This table gives minimum direct gaps for 7 crystals that contain oxygen. None of these values are measured. They come from PBE calculations carried out in CP2K. The crystal structures had been relaxed with LDA before these calculations. The mean atomic mass in the table is not a result of the calculations. It follows directly from the formula.

| crystal | minimum direct gap (eV) | mean atomic mass (u) |
|---|---|---|
| TiSi2O6 (C222) | 4.40 | 22.2 |
| HfO2 (P3_121) | 4.64 | 70.2 |
| CaZrO3 (Pnma) | 4.17 | 35.9 |
| SiO2 (P4_12_12) | 5.76 | 20.0 |
| ZrHfO4 (Pmmn) | 4.34 | 55.6 |
| ZrSiO4 (I4_1md) | 3.01 | 30.6 |
| Sr3Mo2O9 (R-3c) | 2.83 | 42.8 |

In this table there is no clear relation between the mean atomic mass and the minimum direct gap. Looking at the minimum direct gap column, the largest value is 5.76 eV for SiO2 and the smallest is 2.83 eV for Sr3Mo2O9.